# A table of minimum direct gap and energy above the bulk for sheets that contain tin

To get a feel for how such data can be read, we start from a table of 6 sheets that contain tin. Their minimum direct gap and energy above the bulk were calculated with vdW-DF-C09 in SIESTA.

| crystal | form | minimum direct gap (eV) | energy above the bulk (J/m²) |
|---|---|---|---|
| Na2SnH6O6 | 2 layers | 3.6 | 0.63 |
| MgSn3O4 | single layer | 2.8 | 0.54 |
| MoSnO5 | single layer | 2.7 | 0.71 |
| SnO | 2 layers | 2.2 | 0.62 |
| Sn3Se2S4 | 2 layers | 0.8 | 0.35 |
| SnSeS | 2 layers | 0.7 | 0.41 |

Of all the crystals listed, Na2SnH6O6 has the largest minimum direct gap (3.6 eV) and SnSeS the smallest (0.7 eV). The energy above the bulk and the minimum direct gap generally go up together here: where the energy above the bulk is higher, the minimum direct gap is usually larger too. Not every pair follows the trend, however. MoSnO5 has a higher energy above the bulk than Na2SnH6O6, with 0.71 J/m² compared with 0.63 J/m², but its minimum direct gap of 2.7 eV is smaller than the 3.6 eV of Na2SnH6O6.